The table lists change in volume per atom, density of states near the Fermi level and distance to the site's neighbours for 8 point defects in crystals that contain niobium, calculated with r2SCAN in VASP 6.6.1.

| crystal | crystal structure | defect | change in volume (%) | DOS within 0.4 eV of the Fermi level (states/eV per atom) | mean distance to neighbours (Å) |
|---|---|---|---|---|---|
| Ti5NbN6 | P-3m1 | 4.17% C | 0.3 | 0.40 | 2.106 |
| Ti2NbVN4 | Pmmm | 12.5% H | -1.3 | 0.54 | 2.117 |
| TiTaNbC3 | I4mm | W-doped, cell of 30 atoms | -0.6 | 0.31 | 2.203 |
| Nb2VN3 | P-6m2 | 25% Ta | 0.0 | 0.16 | 2.207 |
| Hf2NbVC4 | Pmmm | 12.5% N | -0.5 | 0.29 | 2.278 |
| Nb2SnC | P6_3/mmc | P-doped, cell of 32 atoms | 2.5 | 0.48 | 2.374 |
| Nb2AsP | Cm | 8.33% Hf | 1.0 | 0.37 | 2.632 |
| YNb6Sn6 | P6/mmm | 16.7% Al | -1.1 | 0.45 | 2.885 |

Within this set, density of states near the Fermi level does not follow change in volume per atom in any clear way. Ti2NbVN4 with 12.5% H has the highest density of states near the Fermi level, at 0.54 states/eV per atom. Nb2VN3 with 25% Ta has the lowest, at 0.16 states/eV per atom.